Calculated defect formation energy and density of states near the Fermi level for point defects in crystals that contain zirconium

The table lists defect formation energy and density of states near the Fermi level for 9 point defects in crystals that contain zirconium, calculated with PBEsol in VASP.

| crystal | crystal structure | defect | defect formation energy (eV) | DOS within 0.4 eV of the Fermi level (states/eV per atom) |
|---|---|---|---|---|
| ZrMoN2 | P-6m2 | Mo-on-Zr antisite, cell of 36 atoms | 1.99 | 0.344 |
| Zr5Al2C3 | R-3m | C-on-Al antisite, cell of 30 atoms | 3.31 | 0.374 |
| Zr8C3N5 | Cm | N vacancy (site 5 of 5), cell of 31 atoms | 3.37 | 0.269 |
| Zr3HfTi2N6 | Cm | N vacancy (next to 2 Hf, 2 Ti and 2 Zr), cell of 35 atoms | 3.28 | 0.391 |
| Zr3Sn | Pm-3n | Zr-on-Sn antisite, cell of 32 atoms | -0.34 | 1.190 |
| ZrC | rock salt | Zr interstitial, cell of 33 atoms | 11.22 | 0.259 |
| Zr3HfN4 | R-3m | Hf vacancy, cell of 31 atoms | 3.39 | 0.284 |
| ZrHfTiN3 | I4mm | Ti vacancy, cell of 29 atoms | 2.41 | 0.276 |
| ZrHfN2 | P4/nmm | Hf-on-Zr antisite, cell of 32 atoms | -0.04 | 0.302 |

Crystals with a higher defect formation energy tend to have a lower density of states near the Fermi level, though not in every case. The tendency does not hold for the N vacancy in Zr3HfTi2N6 and the Hf-on-Zr antisite in ZrHfN2. Although the defect formation energy of the N vacancy in Zr3HfTi2N6 is higher (3.28 eV compared with -0.04 eV), its density of states near the Fermi level of 0.391 states/eV per atom is higher than the 0.302 states/eV per atom of the Hf-on-Zr antisite in ZrHfN2. Only neutral defects are considered, and their energies are defined for exchange of atoms with the pure elements.